Each row gives one of 14 crystals that contain gold. The columns hold the minimum optical phonon frequency, density, elastic constant C44 and linear thermal expansion coefficient at 300 K, as calculated with PET-OMAD-S in UPET 0.3.1.

| crystal | min. optical phonon at Γ (cm⁻¹) | density (g/cm³) | C44 (GPa) | linear thermal expansion at 300 K (×10⁻⁶/K) |
|---|---|---|---|---|
| In2Au (antifluorite) | 115 | 10.13 | 16.7 | 20.8 |
| Li2AuSn (F-43m) | 116 | 8.23 | 49.7 | 21.1 |
| ZnNiAu2 (P4/mmm) | 76 | 15.03 | 71.4 | 13.5 |
| ScInAu2 (Heusler) | 73 | 12.33 | 53.3 | 16.5 |
| Li3Au (Fm-3m) | 176 | 6.03 | 28.8 | 34.5 |
| Au2Bi (cubic Laves) | 13 | 16.03 | 28.9 | 19.3 |
| HfAu (P4/nmm) | 95 | 16.56 | 87.6 | 9.4 |
| YAuPb (half-Heusler) | 112 | 10.71 | 39.1 | 13.5 |
| ZrInAu2 (Heusler) | 83 | 13.16 | 52.3 | 14.3 |
| AuPd3 (Cu3Au type) | 125 | 14.17 | 61.2 | 11.3 |
| V3Au (Pm-3n) | 86 | 10.47 | 51.8 | 8.7 |
| ScAuSi (half-Heusler) | 220 | 7.82 | 59.2 | 9.0 |
| LiAu3 (Cu3Au type) | 91 | 15.73 | 50.1 | 15.4 |
| InAuPd2 (P-3m1) | 66 | 13.05 | 51.9 | 15.3 |

The largest linear thermal expansion coefficient at 300 K here is 34.5 ×10⁻⁶/K, for Li3Au. The smallest is 8.7 ×10⁻⁶/K, for V3Au. Sorting by linear thermal expansion coefficient at 300 K roughly sorts by elastic constant C44 in the opposite direction. The match is not exact.

ZnNiAu2 and V3Au do not fit the tendency. The linear thermal expansion coefficient at 300 K is 13.5 ×10⁻⁶/K for ZnNiAu2 and 8.7 ×10⁻⁶/K for V3Au. The elastic constant C44 is 71.4 GPa for ZnNiAu2 and 51.8 GPa for V3Au, so the elastic constant C44 of ZnNiAu2 is higher. In2Au and Li2AuSn are close in linear thermal expansion coefficient at 300 K: 20.8 ×10⁻⁶/K and 21.1 ×10⁻⁶/K. In elastic constant C44 they are far apart: 16.7 GPa and 49.7 GPa. Averaged over the 3 crystals that contain lithium, the linear thermal expansion coefficient at 300 K is 23.7 ×10⁻⁶/K. Averaged over all others, it is 13.8 ×10⁻⁶/K.